For 15 crystals of space group R3m, I calculated the Young's modulus, density and elastic constant C13 with SevenNet-0 in SevenNet. The results are in the table below.

| crystal | Young's modulus (GPa) | density (g/cm³) | C13 (GPa) |
|---|---|---|---|
| Zr2Hf2NbN5 | 243.44 | 9.867 | 234.8 |
| HfTa2Nb2C5 | 349.86 | 11.289 | 229.2 |
| HfVWC2 | 223.08 | 11.863 | 221.6 |
| TiMoCN | 163.24 | 7.041 | 211.8 |
| Hf4TiCN4 | 284.92 | 12.087 | 206.5 |
| Ti4CrFe2Ir | 100.91 | 8.289 | 187.3 |
| Ti2CoRuSb2 | 78.37 | 7.500 | 104.1 |
| ZrHfSeC | 185.03 | 9.138 | 100.5 |
| Sc2PdPtBi2 | 51.65 | 9.657 | 79.0 |
| Mg2Zn3Cd2O7 | 84.97 | 5.069 | 78.3 |
| Al3GaCd4As4S4 | 49.41 | 4.361 | 39.4 |
| CdPbTeSe | 40.06 | 7.511 | 35.3 |
| Cd2TeSe | 26.19 | 5.406 | 28.6 |
| ScInSe2 | 39.19 | 5.017 | 26.5 |
| HfSnCO | 69.52 | 7.622 | 10.4 |

The Young's modulus and the elastic constant C13 tend to rise together: crystals with a higher Young's modulus mostly show a higher elastic constant C13. For HfSnCO and CdPbTeSe the tendency is reversed. The Young's modulus is 69.52 GPa for HfSnCO and 40.06 GPa for CdPbTeSe, while the elastic constant C13 is 10.4 GPa and 35.3 GPa, so that the elastic constant C13 of HfSnCO is lower despite its higher Young's modulus. Another exception is Hf4TiCN4, whose Young's modulus of 284.92 GPa is higher than that of HfVWC2 (223.08 GPa), while its elastic constant C13 (206.5 GPa) is nonetheless lower than the value for HfVWC2 (221.6 GPa). The Young's modulus ranges from 26.19 GPa for Cd2TeSe to 349.86 GPa for HfTa2Nb2C5.